For 6 crystals of space group P6_3/mmc, the table gives the Young's modulus, volume per atom and bulk modulus as calculated with MEAM in LAMMPS 22 Jul 2025.

```
crystal  Young's modulus (GPa)  volume per atom (Å³)  bulk modulus (GPa)
LiMg2                    25.28                  21.7                25.1
Al                       82.19                  16.6                78.9
Ni2Pd                   147.23                  12.8               174.9
Si                      202.56                  20.1               101.0
Ni3Pd                   204.59                  12.1               186.6
C                       732.08                   5.6               443.9
```

The Young's modulus mostly increases along with the bulk modulus: a higher bulk modulus usually comes with a higher Young's modulus. Compared with Si, Ni2Pd has a higher bulk modulus (174.9 GPa against 101.0 GPa) but a lower Young's modulus (147.23 GPa against 202.56 GPa), contrary to the trend. The highest Young's modulus belongs to C, with 732.08 GPa. At the other end, the Young's modulus of LiMg2 is lowest, with 25.28 GPa.